The table lists 16 silicon vacancies in crystals that contain tin with their defect formation energy, maximum shift of a host atom and outward shift of the neighbours. We calculated these values with PET-OMat-S, using UPET 0.3.1.

\begin{tabular}{lrrrrr}
\hline
crystal & crystal structure & defect & defect formation energy (eV) & max. shift of a host atom (Å) & mean outward shift of neighbours (Å) \\
\hline
Si3GeSn2N8 & Pm & Si vacancy (site 2 of 3), cell of 27 atoms & 9.126 & 0.43 & 0.27 \\
SiSnC2 & P3m1 & Si vacancy, cell of 35 atoms & 6.646 & 0.40 & 0.30 \\
Si4Ge3Sn & P3m1 & Si vacancy (next to 4 Si), cell of 31 atoms & 3.195 & 0.48 & -0.10 \\
Si5Ge4Sn3 & P3m1 & Si vacancy (site 1 of 5), cell of 35 atoms & 2.705 & 0.37 & -0.14 \\
Si4Ge5Sn & R3m & Si vacancy (site 1 of 4), cell of 29 atoms & 2.476 & 0.36 & -0.17 \\
Si7Sn & Pm & Si vacancy (site 6 of 14), cell of 31 atoms & 1.938 & 2.16 & -0.60 \\
Si4Ge3Sn2C3 & P3m1 & Si vacancy (site 2 of 4), cell of 35 atoms & 1.918 & 0.41 & 0.11 \\
SiSn & zinc blende & Si vacancy, cell of 31 atoms & 1.838 & 0.28 & -0.28 \\
Si10GeSn & Cm & Si vacancy (site 2 of 10), cell of 35 atoms & 1.827 & 1.91 & -0.42 \\
Si4GeSn3 & P-43m & Si vacancy, cell of 31 atoms & 1.560 & 0.32 & -0.27 \\
Si3Ge3Sn2 & Cm & Si vacancy (site 1 of 3), cell of 31 atoms & 1.448 & 0.60 & -0.40 \\
Si5Sn3 & R3m & Si vacancy (site 5 of 5), cell of 31 atoms & 1.274 & 0.44 & -0.19 \\
SiGeSn2 & P3m1 & Si vacancy (next to 1 Ge and 3 Sn), cell of 31 atoms & 1.183 & 0.60 & -0.34 \\
Si3Ge4Sn3 & R3m & Si vacancy (next to 1 Ge and 3 Si), cell of 29 atoms & 0.874 & 2.00 & -0.51 \\
Si8Ge7Sn & R3m & Si vacancy (site 2 of 8), cell of 47 atoms & 0.569 & 0.43 & -0.39 \\
Si3Sn2C & P3m1 & Si vacancy (next to 4 Si), cell of 23 atoms & 0.448 & 2.04 & -0.58 \\
\hline
\end{tabular}

We observe an inverse trend between the maximum shift of a host atom and the outward shift of the neighbours. Exceptions may occur. An exception appears for the Si vacancy in Si3GeSn2N8 and the Si vacancy in SiSn. Their maximum shifts of a host atom are 0.43 Å and 0.28 Å, so the maximum shift of a host atom of the Si vacancy in Si3GeSn2N8 is larger. Their outward shifts of the neighbours are 0.27 Å and −0.28 Å, so the outward shift of the neighbours of the Si vacancy in Si3GeSn2N8 is larger. The maximum shift of a host atom spans from 0.28 Å for the Si vacancy in SiSn to 2.16 Å for the Si vacancy in Si7Sn.